## Crystals of the CdI2 type: density and volume per atom

Here are 6 crystals of the CdI2 type, and for each one we've got the density and volume per atom, computed with PBEsol+D3 using VASP 6.6.1.

```
crystal,density (g/cm³),volume per atom (Å³)
GeI2,5.36,33.72
HfS2,6.46,20.80
TaSe2,9.24,20.29
TaS2,7.58,17.89
PtS2,8.90,16.12
VS2,4.14,15.38
```

The largest volume per atom in the table belongs to GeI2, at 33.72 Å³, and the smallest to VS2, at 15.38 Å³. Between volume per atom and density there's no clear relation in this table. So the density in g/cm³ is 1.6605 times the mean atomic mass in u, divided by the volume per atom in Å³.